The values in the table are computed ones: the change in volume per atom, distance to the site's neighbours and maximum gap near the Fermi level of 8 point defects in crystals that contain sulfur, from PBE+D3(BJ) runs in CP2K.

```
crystal        crystal structure                                            defect  change in volume (%)  mean distance to neighbours (Å)  max. gap near the Fermi level (eV)
Sn3SeS5                     P3m1                        Cl-doped, cell of 36 atoms                  0.76                           2.7851                                 0.6
Cu10Hg2Sb4S13              I-42m                        Ca-doped, cell of 29 atoms                  2.14                           2.7229                                 0.3
In2SeS                     P-6m2                                            25% Cd                  0.62                           2.5621                                 0.4
SnS2                   CdI2 type  25% Al, −2.4% biaxial strain in the (0001) plane                 -6.60                           2.4338                                 0.7
Zn4Se3S                       Cm                                          8.33% As                  0.00                           2.4146                                 1.3
Zn5CdS6                      R3m                                             5% Al                  0.73                           2.2944                                 1.6
Zn6SeS5                     P3m1                        Al-doped, cell of 36 atoms                  1.42                           2.2935                                 1.3
CaLi2GeSO3                    Cm                        Sb-doped, cell of 32 atoms                  3.36                           2.0088                                 1.7
```

The distance to the site's neighbours and the maximum gap near the Fermi level broadly run against each other here. Where the distance to the site's neighbours is larger, the maximum gap near the Fermi level is mostly smaller. An example that breaks the trend is Cl-doped Sn3SeS5, which has a larger distance to the site's neighbours than Ca-doped Cu10Hg2Sb4S13 (2.7851 Å and 2.7229 Å) but a maximum gap near the Fermi level that is larger (0.6 eV and 0.3 eV). If we split the table into the 3 crystals that contain zinc and the rest, the mean maximum gap near the Fermi level comes out at 1.4 eV and 0.7 eV respectively.